### Calculated formation energy and net spin moment per atom for crystals that contain cobalt

For 17 crystals that contain cobalt, formation energy and net spin moment per atom were computed at the PBEsol level with GPAW 26.7.0, as listed below. The mean atomic mass is derived from the composition alone, not from the calculations.

| crystal | formation energy (eV/atom) | net moment per atom (μB) | mean atomic mass (u) |
|---|---|---|---|
| Sr2TiCoO6 (P4/mmm) | -2.51 | 0.16 | 37.8 |
| Na3CoF6 (Fm-3m) | -2.28 | 0.40 | 24.2 |
| MnCoAs2P2 (P2/m) | -0.41 | 0.14 | 54.3 |
| AlCo (WC type) | -0.33 | 0.30 | 43.0 |
| AlFe2Co3 (P-3m1) | -0.24 | 1.61 | 52.6 |
| YCo2 (cubic Laves) | -0.20 | 0.57 | 68.9 |
| Fe2CoPdB2 (Pma2) | -0.20 | 0.82 | 49.8 |
| TiCo4Mo (Pmma) | -0.16 | 0.27 | 63.3 |
| Co6GeSnC2 (P4/mmm) | -0.04 | 0.18 | 56.9 |
| Al4Co15 (P4/mmm) | -0.03 | 1.10 | 52.2 |
| Fe2Co3Pt (P-3m1) | -0.02 | 1.75 | 80.6 |
| AlCoCuAg (I-4m2) | 0.03 | 0.00 | 64.3 |
| Fe3CoPd3 (Cm) | 0.03 | 1.59 | 78.0 |
| CoCu (Pmmn) | 0.12 | 0.76 | 61.2 |
| Al2Co2CuRh (P-4m2) | 0.12 | 0.55 | 56.4 |
| Co3Au3Sn2 (P-6m2) | 0.18 | 0.41 | 125.6 |
| LiTlCo2 (P6_3/mmc) | 0.33 | 0.68 | 82.3 |

The formation energy ranges from -2.51 eV/atom for Sr2TiCoO6 to 0.33 eV/atom for LiTlCo2. As a rule, the entries with higher formation energies also show higher mean atomic masses.

The trend breaks for Al2Co2CuRh and YCo2. Although the formation energy of Al2Co2CuRh is higher, at 0.12 eV/atom against -0.20 eV/atom, its mean atomic mass of 56.4 u is lower than the 68.9 u of YCo2. CoCu is another exception. Its formation energy is higher than that of Fe2Co3Pt (0.12 eV/atom against -0.02 eV/atom), yet its mean atomic mass is lower than that of Fe2Co3Pt (61.2 u against 80.6 u).